Calculated Poisson's ratio, maximum zone-centre phonon frequency without LO shift, density and Young's modulus for crystals of space group P6_3/mmc that contain nitrogen

Here we have 8 crystals of space group P6_3/mmc that contain nitrogen, and for each one the table lists the Poisson's ratio, maximum zone-centre phonon frequency without LO shift, density and Young's modulus, which we calculated with PET-OMAD-S in UPET 0.3.1.

```
crystal	Poisson's ratio	max. phonon at Γ, no LO shift (cm⁻¹)	density (g/cm³)	Young's modulus (GPa)
Hf4AlN3	0.246	558	12.1	283.8
AlW2N	0.330	617	13.4	252.8
ScN	0.296	508	3.7	199.8
Hf2SN2	0.310	618	10.0	199.1
Li3N	0.207	619	1.7	123.7
VZn3N3	0.341	847	5.8	115.2
AlSn2N	0.339	200	6.4	63.4
GaSn2N	0.347	186	7.1	55.3
```

Among these crystals, GaSn2N has the highest Poisson's ratio, 0.347, while Li3N has the lowest, 0.207. If you sort by Young's modulus, the Poisson's ratio mostly goes down, so a higher Young's modulus tends to come with a lower Poisson's ratio. Against the trend, AlW2N has a higher Young's modulus than Li3N, 252.8 GPa against 123.7 GPa, and a Poisson's ratio that is higher, 0.330 against 0.207.